Table: minimum direct gaps of crystals of four elements

Using VASP 6.6.1 at the G0W0@PBE level, we calculated the minimum direct gaps of 8 crystals of four elements. The values are listed below. The crystal structures had been relaxed with PBEsol before these calculations were carried out. The mean atomic mass is not a result of the calculations. It follows directly from the chemical formula.

| crystal | minimum direct gap (eV) | mean atomic mass (u) |
|---|---|---|
| ZrHfTi2S8 (Pm) | 1.309 | 51.83 |
| Na3As2PBr2 (Fmm2) | 2.145 | 51.20 |
| LaCuC2O6 (R-3) | 2.991 | 32.25 |
| SrZr2SnO6 (P4/mmm) | 3.854 | 48.48 |
| BaTaSbO6 (F-43m) | 4.433 | 59.56 |
| HfSi2SnO8 (Immm) | 4.520 | 40.11 |
| BaSrHf2O6 (R3m) | 5.206 | 67.79 |
| CsKHfF6 (P3m1) | 10.633 | 51.61 |

Knowing the minimum direct gap of a crystal in this table tells us little about its mean atomic mass.